The table below lists the outward shift of the neighbours, maximum shift of a host atom and defect formation energy of 10 point defects in crystals that contain gallium, all calculated with PBEsol in VASP.

```
crystal      crystal structure                                                defect  mean outward shift of neighbours (Å)  max. shift of a host atom (Å)  defect formation energy (eV)
AlGa2Sb2As                Imm2  Ga vacancy (next to 2 As and 2 Sb), cell of 29 atoms                                  −0.3                           0.49                         2.308
Al2GaP3                   P3m1   P vacancy (next to 3 Al and 1 Ga), cell of 23 atoms                                  −0.2                           0.47                         3.804
AlGaInSb3                   Cm            Al vacancy (site 1 of 2), cell of 23 atoms                                  −0.3                           0.44                         2.096
GaCd2AgSe4              Pmn2_1                          Ag vacancy, cell of 31 atoms                                  −0.2                           0.28                         0.984
Ga6AsN5                   P3m1             N vacancy (site 4 of 5), cell of 35 atoms                                  −0.1                           0.18                         3.666
Al2GaIn2As5                R3m     Ga-on-In antisite (site 2 of 2), cell of 30 atoms                                  −0.1                           0.15                        −0.341
GaIn3Cu4O8               P-3m1            Cu vacancy (site 2 of 2), cell of 47 atoms                                   0.1                           0.13                         1.186
AlGaInAs3                 P3m1                   As-on-In antisite, cell of 24 atoms                                   0.0                           0.08                         1.420
Ga5As3P2                  Imm2                    As-on-P antisite, cell of 30 atoms                                   0.1                           0.07                         0.179
AlGa5N6                     Cm     Al-on-Ga antisite (site 3 of 5), cell of 24 atoms                                   0.0                           0.05                        −1.748
```

As a rule of thumb for this table, a larger maximum shift of a host atom goes along with a smaller outward shift of the neighbours, though not in every case. The tendency does not hold for the Cu vacancy in GaIn3Cu4O8 and the Al-on-Ga antisite in AlGa5N6. Although the maximum shift of a host atom of the Cu vacancy in GaIn3Cu4O8 is larger (0.13 Å against 0.05 Å), its outward shift of the neighbours is larger than that of the Al-on-Ga antisite in AlGa5N6 (0.1 Å against 0.0 Å). Looking at the maximum shift of a host atom, the values span from 0.05 Å for the Al-on-Ga antisite in AlGa5N6 to 0.49 Å for the Ga vacancy in AlGa2Sb2As.

The defects are neutral, and their energies refer to atoms exchanged with the pure elements.